**Calculated effective electron mass and effective hole mass of crystals of four elements**

Below are 14 crystals of four elements with their effective electron mass and effective hole mass. The values come from r2SCAN+rVV10 calculations in VASP. All structures were first relaxed using rev-vdW-DF2. The mean atomic mass is not a calculated result. It follows from the formula.

\begin{tabular}{lrrr}
\hline
crystal & mean atomic mass (u) & electron mass (mₑ) & hole mass (mₑ) \\
\hline
GeBi3SbTe7 (P3m1) & 142.9 & 0.17 & 0.1 \\
GaB3P2N2 (P-6m2) & 24.0 & 0.34 & 0.2 \\
AlB3P2N2 (P-6m2) & 18.7 & 0.32 & 0.2 \\
ZnPbSeS (P3m1) & 95.9 & 0.32 & 0.3 \\
Ge4TeSe2S (Pm) & 76.0 & 0.28 & 0.3 \\
KInBrCl (Amm2) & 67.3 & 0.36 & 0.4 \\
BePb4Se4S (I4mm) & 118.6 & 0.34 & 0.4 \\
NbSn2SbO6 (Amm2) & 54.8 & 0.38 & 0.6 \\
TaSn2SbO6 (Amm2) & 63.6 & 0.39 & 0.6 \\
NbInPb2O6 (Pmm2) & 71.8 & 0.45 & 0.7 \\
YAlBN3 (Cmcm) & 28.1 & 0.48 & 0.9 \\
AlGaBN3 (Cmcm) & 24.9 & 0.37 & 0.9 \\
AlGa2B3N6 (R3) & 23.6 & 0.55 & 1.1 \\
MgGeSn4O6 (P4mm) & 55.6 & 0.37 & 1.7 \\
\hline
\end{tabular}

The effective hole mass and the effective electron mass tend to rise together. MgGeSn4O6 and NbInPb2O6 go against this: MgGeSn4O6 has the larger effective hole mass (1.7 mₑ against 0.7 mₑ), yet its effective electron mass is smaller (0.37 mₑ against 0.45 mₑ). The largest effective electron mass belongs to AlGa2B3N6 (0.55 mₑ) and the smallest to GeBi3SbTe7 (0.17 mₑ).